Data set: estimated Vickers hardness, Debye temperature, elastic constant C44 and elastic constant C33 of crystals of space group P-4m2

This data set lists the estimated Vickers hardness, Debye temperature, elastic constant C44 and elastic constant C33 of 14 crystals of space group P-4m2. All values were calculated with PBE in CP2K 2026.2.

| crystal | estimated Vickers hardness (GPa) | elastic Debye temperature (K) | C44 (GPa) | C33 (GPa) |
|---|---|---|---|---|
| InAlSb2 | 4 | 231.4 | 30 | 64 |
| Ge3Sn | 5 | 278.9 | 41 | 84 |
| AlInAs2 | 5 | 294.6 | 41 | 85 |
| Al2SbP | 6 | 374.1 | 46 | 98 |
| GaInP2 | 6 | 346.0 | 50 | 104 |
| SiGe3 | 8 | 389.8 | 61 | 117 |
| Si3Ge | 9 | 525.7 | 71 | 141 |
| Ge3C | 9 | 426.9 | 78 | 163 |
| GaInN2 | 11 | 458.5 | 98 | 201 |
| B2SbAs | 15 | 546.7 | 116 | 218 |
| Al2GaInN4 | 14 | 613.9 | 124 | 235 |
| Si3C | 13 | 748.4 | 114 | 243 |
| B2SbP | 17 | 639.0 | 128 | 250 |
| GaAlN2 | 17 | 720.5 | 157 | 261 |

- Averaged over the 3 entries that contain nitrogen, the estimated Vickers hardness is 14 GPa, compared with 9 GPa for the rest.
- As a rule, though not without exception, a higher estimated Vickers hardness is accompanied by a higher elastic constant C44 in this set.
- The trend does not hold for B2SbAs and Al2GaInN4. Although B2SbAs has the higher estimated Vickers hardness of the two (15 GPa versus 14 GPa), its elastic constant C44 of 116 GPa is lower than that of Al2GaInN4 (124 GPa).